**Shear modulus, formation energy, longitudinal speed of sound and elastic constant C44 of crystals that contain copper**

Here is a table of 14 crystals that contain copper with their shear modulus, formation energy, longitudinal speed of sound and elastic constant C44, all calculated with MACE-MPA-0 in MACE.

```
crystal      structure  shear modulus (GPa)  formation energy (eV/atom)  longitudinal speed of sound (km/s)  C44 (GPa)
ScGaCu2O4         R-3m                45.50                       -1.97                               6.123       25.7
Ga2CuPS2         I-4m2                31.22                       -0.52                               5.231       41.2
CoCu3Sb2          P4mm                33.47                        0.07                               4.144       41.6
Cu5W              R-3c                52.41                        0.32                               4.791       42.5
CuAg7            Fm-3m                27.86                        0.05                               3.557       43.2
GaCuSiSnO6          R3                65.47                       -1.81                               6.602       43.6
Cu5Pt            P-3m1                58.09                       -0.04                               4.568       48.4
Cu2Ag3          P4/nmm                27.87                        0.03                               3.689       49.7
AlCuRh            P3m1                55.06                       -0.29                               5.178       53.2
NiCu2Ru            R3m                72.65                        0.13                               5.328       66.1
TiAlCuRh          P4mm                45.06                       -0.56                               5.463       79.8
CuPdIr4         P4/mmm                57.56                        0.75                               4.242       83.6
Cu3Pd       Cu3Au type                56.00                       -0.11                               4.763       85.4
Ti2GaCu         I4/mmm                46.54                       -0.30                               5.219       89.6
```

On the whole, the longitudinal speed of sound goes down as the formation energy goes up: where the formation energy is higher, the longitudinal speed of sound is usually lower. An example that does not fit is NiCu2Ru against Cu3Pd: 0.13 eV/atom against -0.11 eV/atom in formation energy, but 5.328 km/s against 4.763 km/s in longitudinal speed of sound, so the longitudinal speed of sound of NiCu2Ru is higher. Looking at the longitudinal speed of sound, the range runs from 3.557 km/s for CuAg7 up to 6.602 km/s for GaCuSiSnO6.